**Computed surface energy and work function of films with (100) faces that contain silicon**

For 13 films with (100) faces that contain silicon, surface energy and work function were calculated with PBEsol in GPAW 26.7.0 and are tabulated below.

```
crystal,crystal structure,film,surface energy (J/m²),work function (eV)
IrSi(100),Pnma,11.1 Å,2.9,5.037
PtIrSi2(100),Pmn2_1,5.3 Å,2.1,4.931
PdPtSiGe(100),Pmn2_1,3.6 Å,1.2,4.814
FeCoSi2(100),P2_1,4.4 Å,2.5,4.624
HfSiS(100),P4/nmm,8.8 Å,1.8,4.613
ZrSiSe(100),P4/nmm,12.6 Å,1.7,4.575
TiPdSi2(100),Pmn2_1,3.9 Å,1.5,4.556
Si2Sn(100),I4/mmm,8.3 Å,0.9,4.534
YNiSi3(100),Cmmm,3.9 Å,1.7,4.406
TiTaSi2Ge2(100),C2,8.5 Å,1.9,4.322
TiSiGe(100),C2/c,10.6 Å,1.8,4.295
TiSi(100),Cmmm,14.5 Å,1.7,3.883
HfSi(100),Pnma,6.8 Å,2.7,2.944
```

Here the surface energy does not follow the work function in any evident way. For HfSiS(100) and Si2Sn(100), the work functions are close (4.613 eV, 4.534 eV), the surface energies distinctly apart (1.8 J/m², 0.9 J/m²).